Crystals of space group R3m: Poisson's ratio, volume per atom, estimated Vickers hardness and maximum zone-centre phonon frequency without LO shift

The table lists the Poisson's ratio, volume per atom, estimated Vickers hardness and maximum zone-centre phonon frequency without LO shift of 9 crystals of space group R3m, calculated with PET-OMat-S in UPET 0.3.1.

```
crystal      Poisson's ratio  volume per atom (Å³)  estimated Vickers hardness (GPa)  max. phonon at Γ, no LO shift (cm⁻¹)
GaInSb2                0.278                  33.3                                 3                                192.78
AlInP2                 0.277                  23.5                                 5                                408.61
Al2In3As3P2            0.273                  25.8                                 5                                409.99
GaIn4P5                0.268                  25.3                                 5                                344.33
AlGa4P3N2              0.263                  16.8                                 8                                596.95
Al4SbAs2P              0.260                  24.4                                 5                                409.59
Si5Sn2                 0.239                  24.5                                 6                                468.33
Si7Sn3                 0.234                  24.7                                 6                                466.23
Ge2SnN4                0.230                  11.4                                18                                808.39
```

Crystals with a higher estimated Vickers hardness mostly have a lower Poisson's ratio. AlGa4P3N2 and Si5Sn2 go against this tendency. The estimated Vickers hardness of AlGa4P3N2 is higher (8 GPa against 6 GPa), yet its Poisson's ratio is higher: 0.263 against 0.239. Of all entries, GaInSb2 has the highest Poisson's ratio (0.278) and Ge2SnN4 the lowest (0.230).